**Calculated values of shear modulus and volume per atom for crystals of four elements**

The following table contains calculated shear modulus and volume per atom for 7 crystals of four elements. The calculations were done with PET-OMat-S in UPET. The mean atomic mass follows from the formula alone and is not a result of the calculations.

| crystal | shear modulus (GPa) | volume per atom (Å³) | mean atomic mass (u) |
|---|---|---|---|
| WMoSi3Ge (Amm2) | 148 | 14.032 | 72.8 |
| MgAl4CoO8 (F-43m) | 95 | 9.757 | 22.8 |
| Ca2CrReO6 (Fm-3m) | 69 | 11.905 | 41.4 |
| Mn2Co2SbAs (P-4m2) | 57 | 15.155 | 70.7 |
| Zr2Ti2CuAg (P4mm) | 34 | 18.430 | 74.9 |
| Ni2Ir2SiGe (P3m1) | 20 | 13.066 | 100.4 |
| Cd5HgTeSe5 (P3m1) | 15 | 31.096 | 107.1 |

WMoSi3Ge has the highest shear modulus in the table, at 148 GPa, while the lowest shear modulus, 15 GPa, belongs to Cd5HgTeSe5. Looking at the shear moduli and mean atomic masses together, a higher shear modulus is mostly accompanied by a lower mean atomic mass. This does not hold for WMoSi3Ge and Ca2CrReO6. Although the shear modulus of WMoSi3Ge is higher (148 GPa compared with 69 GPa), its mean atomic mass of 72.8 u is higher than the 41.4 u of Ca2CrReO6.